**Table of surface energy, net spin moment per atom, density of states near the Fermi level and work function for films with (110) faces**

For 15 films with (110) faces, the table gives the surface energy, net spin moment per atom, density of states near the Fermi level and work function, all calculated in GPAW 26.7.0 at the PBE level.

```
crystal	crystal structure	film	surface energy (J/m²)	net moment per atom (μB)	DOS within 0.2 eV of the Fermi level (states/eV per atom)	work function (eV)
CrS2(110)	I-42d	9.0 Å	0.27	0.667	0.362	5.508
NiPd(110)	P4/mmm	9.6 Å	1.70	0.588	1.617	4.976
VAu4(110)	I4/m	13.8 Å	1.02	0.479	0.945	4.875
CoNiCu(110)	I4mm	3.5 Å	2.00	0.850	1.101	4.802
Al2CoNi(110)	P4/mmm	4.1 Å	1.88	0.000	0.808	4.762
CoNiSi(110)	half-Heusler	5.7 Å	1.65	0.533	1.216	4.712
FeRh(110)	CsCl type	4.3 Å	1.84	2.158	0.788	4.683
NiMoSi(110)	half-Heusler	7.9 Å	1.72	0.211	1.073	4.681
Co2Cu(110)	I4/mmm	7.2 Å	2.06	1.144	0.981	4.680
MnNi(110)	CsCl type	8.3 Å	1.75	2.179	0.621	4.577
FeCo3(110)	P4/mmm	7.1 Å	2.48	1.992	1.236	4.551
TiAlCo2(110)	P4/mmm	4.2 Å	1.89	0.000	0.869	4.479
AlFe(110)	CsCl type	4.1 Å	1.73	1.104	0.984	4.379
TiCo(110)	CsCl type	12.7 Å	1.85	0.211	0.804	4.128
ScHfCo2(110)	Heusler	6.7 Å	1.81	0.012	0.805	3.998
```

There is no clear connection between the work function and the density of states near the Fermi level for these crystals.